# Calculated density and mean nearest-neighbour distance for crystals of space group C2/m

The table lists density and mean nearest-neighbour distance for 13 crystals of space group C2/m, calculated with PET-OMAD-S in UPET. The mean atomic mass is derived from the formula rather than computed.

| crystal | density (g/cm³) | mean atomic mass (u) | mean nearest-neighbour distance (Å) |
|---|---|---|---|
| Sc2AlGaN4 | 5.04 | 30.3 | 2.121 |
| LiGaCo2O4 | 5.54 | 32.3 | 1.922 |
| YAlGaN3 | 5.74 | 37.9 | 2.074 |
| Y9ScIn2N12 | 6.27 | 51.8 | 2.366 |
| BaSrPd4P4 | 7.24 | 77.5 | 2.539 |
| AlIn2N3 | 7.30 | 49.8 | 2.140 |
| HfWO5 | 7.48 | 63.2 | 1.886 |
| CoNiB2 | 7.51 | 34.8 | 1.925 |
| Zr5HfC6 | 7.74 | 58.9 | 2.324 |
| Pb4TeSe3 | 8.24 | 149.2 | 3.087 |
| Mo6C5 | 9.00 | 57.8 | 2.128 |
| WP2 | 9.40 | 81.9 | 2.381 |
| W5Mo | 17.96 | 169.2 | 2.726 |

A larger mean nearest-neighbour distance generally goes with a higher mean atomic mass in this set. One exception is Sc2AlGaN4 compared with HfWO5: its mean nearest-neighbour distance is larger (2.121 Å against 1.886 Å), but its mean atomic mass is lower (30.3 u against 63.2 u). Of the crystals listed, Pb4TeSe3 has the largest mean nearest-neighbour distance (3.087 Å) and HfWO5 the smallest mean nearest-neighbour distance (1.886 Å).